I calculated the minimum direct gaps of 7 crystals of three elements with r2SCANh, using VASP, and collect the results in the table below. Before these calculations, I had relaxed all structures with PBE+D3(BJ). I obtained the mean atomic mass from the chemical formula alone, not from the calculations.

\begin{tabular}{lrr}
\hline
crystal & minimum direct gap (eV) & mean atomic mass (u) \\
\hline
Si2CO2 (I-4m2) & 4.079 & 20.0 \\
ScTaCl8 (P2) & 3.118 & 51.0 \\
HfNCl (R-3m) & 3.629 & 76.0 \\
Zn2AsI (P3m1) & 1.259 & 83.1 \\
WMoSe4 (P-6m2) & 1.938 & 99.3 \\
GaInTe2 (P-6m2) & 1.161 & 109.9 \\
CdHgI4 (P-4m2) & 2.439 & 136.8 \\
\hline
\end{tabular}

The minimum direct gap ranges from 1.161 eV for GaInTe2 to 4.079 eV for Si2CO2. As a rule, though not without exception, a crystal with a higher mean atomic mass has a smaller minimum direct gap here. An exception is CdHgI4: its mean atomic mass of 136.8 u is higher than that of Zn2AsI (83.1 u), but its minimum direct gap is larger, 2.439 eV compared with 1.259 eV.